**Cohesive energies of crystals of two elements**

Using VASP with PBEsol, we calculated the cohesive energies of 9 crystals of two elements. The table summarises these values. The crystal structures were not relaxed with the same method. That step had already been done with r2SCAN. We should keep in mind that the mean atomic mass comes from the formula alone, not from the calculations.

| crystal | structure | mean atomic mass (u) | cohesive energy (eV/atom) |
|---|---|---|---|
| Rb2O | antifluorite | 62.3 | 2.651 |
| MgSe | rock salt | 51.6 | 3.619 |
| BaAs | P-6m2 | 106.1 | 3.795 |
| TeO3 | R-3c | 43.9 | 4.151 |
| CaSe | P6_3/mmc | 59.5 | 4.457 |
| BaO | P6_3/mmc | 76.7 | 5.315 |
| CaF2 | Pnnm | 26.0 | 5.506 |
| SrC2 | C2/m | 37.2 | 6.035 |
| SiN | Pnnm | 21.0 | 6.110 |

For the cohesive energy, the two extremes are SiN, at 6.110 eV/atom, and Rb2O, at 2.651 eV/atom. There is a general tendency for the mean atomic mass to be lower in crystals whose cohesive energy is higher. Compare BaO with MgSe. Although the cohesive energy of BaO (5.315 eV/atom) is higher than that of MgSe (3.619 eV/atom), the mean atomic mass of BaO (76.7 u) is higher than that of MgSe (51.6 u).